In the table that follows, each of 10 sheets that contain scandium is listed with its band gap and mean nearest-neighbour distance, as calculated in VASP 6.6.1 with PBEsol.

| crystal | band gap (eV) | mean nearest-neighbour distance (Å) |
|---|---|---|
| ScNbBr2N2 | 0.780 | 2.2492 |
| Sc2ZnSe4 | 0.992 | 2.5314 |
| MgSc2Se4 | 1.442 | 2.5362 |
| Sc6TeSe3S5 | 1.118 | 2.5752 |
| Sc6Te4Se3S2 | 0.877 | 2.6370 |
| Sc2As2Te5S | 0.366 | 2.6449 |
| Sc2GeTe2S2 | 0.000 | 2.6455 |
| Sc2SbAsTe5S | 0.337 | 2.6991 |
| Sc2GeTe2Se2 | 0.000 | 2.7140 |
| Sc3Sb3Te6Se2S | 0.763 | 2.8274 |

Broadly speaking, the crystals with a larger band gap are those with a smaller mean nearest-neighbour distance, though the link is a tendency rather than a rule. One exception is Sc6TeSe3S5 compared with ScNbBr2N2. Its band gap of 1.118 eV exceeds the 0.780 eV of ScNbBr2N2, while its mean nearest-neighbour distance of 2.5752 Å is larger than the 2.2492 Å of ScNbBr2N2. The mean nearest-neighbour distance is largest for Sc3Sb3Te6Se2S, at 2.8274 Å, and smallest for ScNbBr2N2, at 2.2492 Å.